For 10 crystals that contain antimony, the table shows the volume per atom, formation energy and density. These were obtained from PET-MAD-S 1.6 calculations in UPET.

| crystal | volume per atom (Å³) | formation energy (eV/atom) | density (g/cm³) |
|---|---|---|---|
| Zr10AlGaSb6 (P-31m) | 21.30 | -0.840 | 7.5 |
| GaIn2Sb3 (I-4m2) | 32.93 | -0.222 | 5.6 |
| SnSb2P2I2 (R3m) | 29.04 | 0.072 | 5.5 |
| AlInSbN (P3m1) | 21.57 | -0.107 | 5.3 |
| AlGaIn2Sb2As2 (Pmm2) | 28.64 | -0.306 | 5.2 |
| Al2BiSb (P-4m2) | 30.89 | -0.128 | 5.2 |
| Cu3SbS4 (Pmm2) | 19.63 | -0.247 | 4.7 |
| Al2Ga2SbAs3 (C2) | 24.34 | -0.437 | 4.6 |
| AlSb (Pa-3) | 26.97 | -0.127 | 4.6 |
| Rb2SbBr6 (Fm-3m) | 34.40 | -1.398 | 4.1 |

The volume per atom of Rb2SbBr6 is 34.40 Å³, the largest in the table. The volume per atom of Cu3SbS4 is 19.63 Å³, the smallest. The data give no clear trend between the volume per atom and the density. To obtain the density in g/cm³, the mean atomic mass in u is divided by the volume per atom in Å³. The result is then multiplied by 1.6605. The volume per atom is almost equal for Zr10AlGaSb6 (21.30 Å³) and AlInSbN (21.57 Å³). The density, however, is 7.5 g/cm³ for Zr10AlGaSb6 and 5.3 g/cm³ for AlInSbN.